I calculated the volume per atom and density of states near the Fermi level of 7 crystals of three elements with r2SCAN, using VASP 6.6.1, and the values are collected in the table below. Unlike the other columns, the mean atomic mass needs no calculation. The formula determines it.

```
crystal           mean atomic mass (u)  volume per atom (Å³)  DOS within 0.2 eV of the Fermi level (states/eV per atom)
NaTlSe2 (I-4m2)                  96.33                  26.2                                                      0.372
In2AuSn2 (C2/c)                 132.81                  25.0                                                      0.408
Ag3Pd3Sn2 (Pmm2)                110.04                  17.3                                                      0.375
Cu2AgSn (R3m)                    88.42                  15.8                                                      0.212
Cu2SiP2 (Pmmm)                   43.42                  15.1                                                      0.367
Sc3CoC4 (Immm)                   30.23                  11.1                                                      0.341
ZrNbO4 (R-3m)                    41.35                  10.6                                                      1.053
```

I see a general trend: a higher mean atomic mass usually comes with a larger volume per atom. An exception I noticed is In2AuSn2: its mean atomic mass of 132.81 u is above the 96.33 u of NaTlSe2, but its volume per atom, 25.0 Å³, is smaller than the 26.2 Å³ I get for NaTlSe2. NaTlSe2 comes out on top in volume per atom at 26.2 Å³, while ZrNbO4 sits at the bottom with 10.6 Å³.